# Films with (100) faces: calculated surface energy and mean nearest-neighbour distance

The table below lists the surface energy and mean nearest-neighbour distance of 12 films with (100) faces, as calculated with PET-OMAD-S+D3(BJ) in UPET.

| crystal | crystal structure | film | surface energy (J/m²) | mean nearest-neighbour distance (Å) |
|---|---|---|---|---|
| KAuCl4(100) | I4/mcm | 10.6 Å | 0.2 | 2.420 |
| ScGaN2(100) | Pmn2_1 | 8.3 Å | 1.9 | 1.933 |
| InAlN2(100) | Pna2_1 | 8.6 Å | 2.1 | 1.891 |
| IrSbTe(100) | Pca2_1 | 9.6 Å | 1.7 | 2.572 |
| Al3Sb2P(100) | Imm2 | 4.2 Å | 0.8 | 2.415 |
| GaAlSb2(100) | P-4m2 | 10.9 Å | 0.8 | 2.622 |
| SnSiO4(100) | Pmn2_1 | 8.9 Å | 1.7 | 1.807 |
| AlB2N3(100) | I-4m2 | 8.1 Å | 2.6 | 1.581 |
| Sr2MgB2S6(100) | C2/m | 9.7 Å | 0.7 | 2.079 |
| GaAlN2(100) | Pmn2_1 | 4.8 Å | 2.6 | 1.838 |
| AlGa2P3(100) | I-4m2 | 3.9 Å | 1.0 | 2.287 |
| CaTa2O6(100) | P4_2/mnm | 4.9 Å | 1.2 | 1.908 |

Of the crystals in the table, GaAlSb2(100) has the largest mean nearest-neighbour distance, at 2.622 Å, and AlB2N3(100) the smallest mean nearest-neighbour distance, at 1.581 Å. For most pairs of crystals in the table, the one whose mean nearest-neighbour distance is larger has the lower surface energy. One exception is IrSbTe(100) compared with Sr2MgB2S6(100). Although the mean nearest-neighbour distance of IrSbTe(100) is larger, at 2.572 Å against 2.079 Å, its surface energy of 1.7 J/m² is higher than the 0.7 J/m² of Sr2MgB2S6(100). Another case that does not follow the tendency involves InAlN2(100) and SnSiO4(100). The mean nearest-neighbour distance of InAlN2(100) is larger (1.891 Å against 1.807 Å), but its surface energy of 2.1 J/m² is higher than that of SnSiO4(100), which is 1.7 J/m².